The following table gives the band gap, ionisation energy and electron affinity for 7 films with (110) faces. Every entry is the result of a PBE0 calculation performed with the unnamed code. The atomic positions and cell shapes are those obtained by an earlier relaxation with PBEsol.

```
crystal      crystal structure    film  band gap (eV)  ionisation energy (eV)  electron affinity (eV)
MgF2(110)               rutile   9.8 Å            8.8                   10.77                     1.9
SiGeO4(110)             I4_1md   6.5 Å            5.6                   10.14                     4.5
Si2N2O(110)             Cmc2_1   9.4 Å            5.9                    8.01                     2.1
InAs(110)          zinc blende  15.1 Å            1.7                    5.55                     3.9
ScAlN2(110)             P4/mmm  17.2 Å            2.9                    4.50                     1.6
ScInN2(110)             P4/mmm   4.5 Å            1.4                    4.44                     3.0
ScNiSb(110)       half-Heusler  10.7 Å            0.9                    4.23                     3.3
```

The band gap ranges from 0.9 eV for ScNiSb(110) to 8.8 eV for MgF2(110). On the whole, crystals with a higher ionisation energy also have a larger band gap, although the rule is not without exceptions. A counterexample: SiGeO4(110) (ionisation energy 10.14 eV, band gap 5.6 eV) and Si2N2O(110) (ionisation energy 8.01 eV, band gap 5.9 eV). The ionisation energy of SiGeO4(110) is higher, yet its band gap is smaller.